# Band gaps across crystals that contain tin

Here are 15 crystals that contain tin with their band gaps. The values come from PBE calculations run in GPAW with local orbitals. The geometries used here were relaxed with PBEsol first. No calculation is behind the mean atomic mass. It is read off the formula.

<table>
<tr><th>crystal</th><th>structure</th><th>mean atomic mass (u)</th><th>band gap (eV)</th></tr>
<tr><td>MgAg2SnS4</td><td>I-4</td><td>60.9</td><td>0.750</td></tr>
<tr><td>Mn3Fe3Sn2</td><td>P-6m2</td><td>71.2</td><td>0.000</td></tr>
<tr><td>SiSnC2</td><td>P3m1</td><td>42.7</td><td>1.044</td></tr>
<tr><td>Co3Ag3Sn2</td><td>Pmm2</td><td>92.2</td><td>0.000</td></tr>
<tr><td>LiInSn2O6</td><td>Pmm2</td><td>45.5</td><td>0.899</td></tr>
<tr><td>Ti2SiSnO8</td><td>Pmmm</td><td>30.9</td><td>1.230</td></tr>
<tr><td>TaFeSnPbO6</td><td>F-43m</td><td>65.9</td><td>0.000</td></tr>
<tr><td>Li4SnO4</td><td>P-1</td><td>23.4</td><td>2.651</td></tr>
<tr><td>SnF2</td><td>P2_12_12_1</td><td>52.2</td><td>3.234</td></tr>
<tr><td>GaSn4</td><td>Ccce</td><td>108.9</td><td>0.000</td></tr>
<tr><td>SnPb3TeSe2S</td><td>Pmmm</td><td>132.2</td><td>0.000</td></tr>
<tr><td>PtSn2</td><td>fluorite</td><td>144.2</td><td>0.000</td></tr>
<tr><td>AuSn4</td><td>Ccce</td><td>134.4</td><td>0.000</td></tr>
<tr><td>Si3SnO8</td><td>Cmmm</td><td>27.6</td><td>3.139</td></tr>
<tr><td>Ge2SnN4</td><td>Pm</td><td>45.7</td><td>1.056</td></tr>
</table>

On the whole, band gap goes down as mean atomic mass goes up: where the mean atomic mass is higher, the band gap tends to be smaller. SnF2 and SiSnC2 go against this. SnF2 has the higher mean atomic mass of the two (52.2 u against 42.7 u), yet its band gap is larger: 3.234 eV against 1.044 eV. As usual with PBE, the calculated band gaps tend to come out smaller than measured values.